**Calculated change in volume per atom, maximum gap near the Fermi level and distance to the site's neighbours of point defects in crystals that contain calcium**

Listed below are the change in volume per atom, maximum gap near the Fermi level and distance to the site's neighbours of 11 point defects in crystals that contain calcium. All values are calculated, with r2SCAN as the method and VASP as the program.

```
crystal    crystal structure                      defect  change in volume (%)  max. gap near the Fermi level (eV)  mean distance to neighbours (Å)
CaMgC2O6                 R-3  Ga-doped, cell of 40 atoms                   2.8                                5.19                           1.7585
CaZrO3      cubic perovskite                    12.5% Nb                  -1.0                                3.45                           2.0053
Na3CaYSe4              P-43m  Lu-doped, cell of 36 atoms                  -0.5                                3.05                           2.7241
CaBi2O4                 Imma  Ge-doped, cell of 28 atoms                  -3.8                                2.08                           1.8022
CaC2                    C2/c                     6.25% N                  -2.0                                1.97                           1.1878
CaCl2                   Pnnm                      25% Sb                   3.5                                1.96                           2.8787
CaMoO4                I4_1/a                     12.5% N                   1.6                                1.77                           1.8400
SrCaO2                  R-3m   N-doped, cell of 28 atoms                   0.9                                1.77                           2.5459
CaCd2P2                P-3m1                     8.33% S                   0.6                                1.13                           2.8941
Ca2Ge                   Pnma                      25% As                  -0.1                                0.86                           3.2260
Ca3SnO                 Pm-3m                      25% Bi                   0.2                                0.30                           3.4516
```

At the upper end of the range, Ca3SnO with 25% Bi reaches a distance to the site's neighbours of 3.4516 Å. At the lower end stands CaC2 with 6.25% N, with 1.1878 Å. In general, the larger the distance to the site's neighbours, the smaller the maximum gap near the Fermi level, with some exceptions. One departure from the trend concerns CaZrO3 with 12.5% Nb and CaC2 with 6.25% N. With a distance to the site's neighbours of 2.0053 Å, CaZrO3 with 12.5% Nb lies above CaC2 with 6.25% N at 1.1878 Å, but its maximum gap near the Fermi level, 3.45 eV, is larger than that of CaC2 with 6.25% N, 1.97 eV.